For 9 crystals of space group R3m, the Fermi velocity and density were calculated with LDA in the unnamed plane-wave code. The values are given below.

<table>
<tr><th>crystal</th><th>mean Fermi velocity (×10⁵ m/s)</th><th>density (g/cm³)</th></tr>
<tr><td>ZrTiSiN</td><td>4.8</td><td>5.6</td></tr>
<tr><td>ZrVSiN</td><td>3.3</td><td>5.9</td></tr>
<tr><td>ZnFeTe2</td><td>1.7</td><td>6.2</td></tr>
<tr><td>ZnNiTe2</td><td>5.1</td><td>6.6</td></tr>
<tr><td>ZrNbSiN</td><td>4.2</td><td>6.6</td></tr>
<tr><td>ZrMoSiN</td><td>3.2</td><td>6.9</td></tr>
<tr><td>ZrRuSiN</td><td>2.2</td><td>7.1</td></tr>
<tr><td>TaAsCl</td><td>3.6</td><td>8.5</td></tr>
<tr><td>ZrWSiN</td><td>3.6</td><td>9.6</td></tr>
</table>

The density of ZrWSiN, 9.6 g/cm³, is the highest density in the table. At the other end stands ZrTiSiN with 5.6 g/cm³. In this set, the density and the Fermi velocity appear unrelated.